## Computed electron affinity, band gap, energy above the bulk and ionisation energy for sheets that contain oxygen

For 19 sheets that contain oxygen, we calculated the electron affinity, band gap, energy above the bulk and ionisation energy with rVV10, using the unnamed plane-wave code, and the results are collected in the table below.

| crystal | form | electron affinity (eV) | band gap (eV) | energy above the bulk (J/m²) | ionisation energy (eV) |
|---|---|---|---|---|---|
| CrH2O2 | 2 layers | 2.6 | 0.17 | 0.873 | 2.8 |
| PbO | 3 layers | 2.8 | 1.56 | 0.464 | 4.4 |
| PdPtTe4O10 | 2 layers | 4.1 | 0.47 | 0.914 | 4.5 |
| MgH2O2 | single layer | 1.4 | 3.32 | 0.541 | 4.7 |
| Tl2O | 2 layers | 4.0 | 0.89 | 0.439 | 4.9 |
| CaCl2O4 | 2 layers | 2.5 | 2.42 | 0.377 | 4.9 |
| SnO | 2 layers | 3.2 | 2.10 | 0.402 | 5.3 |
| NbBr2O | single layer | 5.0 | 0.85 | 0.299 | 5.8 |
| TiGeO3 | single layer | 3.8 | 2.03 | 0.300 | 5.9 |
| PbSeO3 | 3 layers | 3.2 | 2.82 | 1.020 | 6.0 |
| CoMoTeO6 | single layer | 5.7 | 0.64 | 0.574 | 6.4 |
| AgNO2 | 3 layers | 5.8 | 0.81 | 0.587 | 6.6 |
| AuHO2 | 2 layers | 5.3 | 1.33 | 0.454 | 6.7 |
| PdN2O6 | single layer | 5.7 | 1.52 | 0.362 | 7.2 |
| BiBrO | 2 layers | 5.2 | 2.11 | 0.381 | 7.3 |
| ZnWO4 | 2 layers | 4.5 | 3.18 | 0.449 | 7.7 |
| ZnMoO4 | single layer | 4.8 | 2.89 | 0.431 | 7.7 |
| MgMn2O8 | 2 layers | 6.9 | 1.63 | 0.345 | 8.5 |
| MoO3 | 2 layers | 6.8 | 1.79 | 0.437 | 8.5 |

There is a broad tendency for the ionisation energy to be higher in crystals whose electron affinity is larger. The trend does not hold for CoMoTeO6 and ZnWO4. Although the electron affinity of CoMoTeO6, 5.7 eV, is larger than that of ZnWO4, 4.5 eV, its ionisation energy is lower, at 6.4 eV against 7.7 eV. The 3 crystals that contain molybdenum have a mean ionisation energy of 7.5 eV, while the others average 5.8 eV.